## A table of minimum optical phonon frequency and volume per atom for crystals that contain lead

We used VASP with PBE to calculate the minimum optical phonon frequency and volume per atom of 11 crystals that contain lead. The table shows what came out.

| crystal | structure | min. optical phonon at Γ (cm⁻¹) | volume per atom (Å³) |
|---|---|---|---|
| Hf2SiPbO8 | I-4m2 | -87 | 12.5 |
| ScTaPb2O6 | P4/mmm | -143 | 13.8 |
| PbSbAsO6 | P312 | 75 | 14.2 |
| ZrSnPb2O6 | P4mm | -63 | 14.6 |
| GePbC2 | P-4m2 | 128 | 15.5 |
| Si14GePb | P-42m | 67 | 21.6 |
| BaPbSO | R3m | 33 | 25.1 |
| SnPb3O | Pm-3m | 11 | 26.4 |
| Pb3SbN | Pm-3m | -202 | 26.7 |
| TiPbSb2 | R3m | 23 | 36.6 |
| Pb6TeSe5 | P3m1 | 19 | 37.9 |

The minimum optical phonon frequency ranges from -202 cm⁻¹ for Pb3SbN up to 128 cm⁻¹ for GePbC2. For these crystals, the volume per atom does not follow the minimum optical phonon frequency in any obvious way.

Some frequencies in the table are negative. That is the usual way of listing imaginary frequencies, and it tells us the structure is not stable in this form.